Calculated densities of states near the Fermi level for crystals that contain niobium

Here you find calculated densities of states near the Fermi level for 11 crystals that contain niobium. The method is r2SCAN, and the program is VASP. The structures used here come from an earlier relaxation with PBEsol, which is another method. No calculation is needed for the mean atomic mass. The formula gives it.

```
crystal     structure  DOS within 0.2 eV of the Fermi level (states/eV per atom)  mean atomic mass (u)
NbCrSe2         P-6m2                                                       0.34                  75.7
ZrNb3CN3           Pm                                                       0.37                  53.0
NbVS4            Cmmm                                                       0.64                  45.3
NbVO4            Cmmm                                                       0.41                  34.6
ZrNbPb2O6        P4mm                                                       0.43                  69.5
HfTa2NbN4       P-6m2                                                       0.20                  86.2
NbMo3Si3Ge         Pm                                                       0.44                  67.2
Nb3Sn        P6_3/mmc                                                       1.11                  99.4
TaNbCN            R3m                                                       0.27                  75.0
TiNbSi2          Cmmm                                                       0.49                  49.2
NbVSe4           Cmmm                                                       0.52                  76.6
```

Plot mean atomic mass against density of states near the Fermi level for these crystals. The points show no clear pattern. Going down a group gives this series: NbVO4 0.41 states/eV per atom, NbVS4 0.64 states/eV per atom, NbVSe4 0.52 states/eV per atom. The density of states near the Fermi level shows no steady rise or fall.